Calculated maximum zone-centre phonon frequency without LO shift, mean nearest-neighbour distance and density of crystals of space group R3m that contain sulfur

What follows is a table of 7 crystals of space group R3m that contain sulfur together with their maximum zone-centre phonon frequency without LO shift, mean nearest-neighbour distance and density. The values are not measured but calculated, using MACE-MPA-0 as implemented in MACE 0.3.16.

```
crystal    max. phonon at Γ, no LO shift (cm⁻¹)  mean nearest-neighbour distance (Å)  density (g/cm³)
CuPS2                                       433                                2.169            3.432
Na2Li2SO                                    368                                2.317            1.868
AgRuSO                                      305                                2.318            7.594
Mg4Te2SeS                                   342                                2.623            3.244
Hg3PbS4                                     247                                2.632            6.665
Pb5Te4S                                     173                                3.022            5.931
Pb5TeSeS3                                   240                                3.065            7.566
```

Among these crystals the maximum zone-centre phonon frequency without LO shift is highest for CuPS2, at 433 cm⁻¹, and lowest for Pb5Te4S, at 173 cm⁻¹. A tendency can be seen between the two properties, in that a higher maximum zone-centre phonon frequency without LO shift usually comes with a smaller mean nearest-neighbour distance. A departure from this tendency is seen for Mg4Te2SeS and AgRuSO. Of the two, Mg4Te2SeS has the higher maximum zone-centre phonon frequency without LO shift, 342 cm⁻¹ compared with 305 cm⁻¹, whereas its mean nearest-neighbour distance, 2.623 Å, is larger than the 2.318 Å of AgRuSO.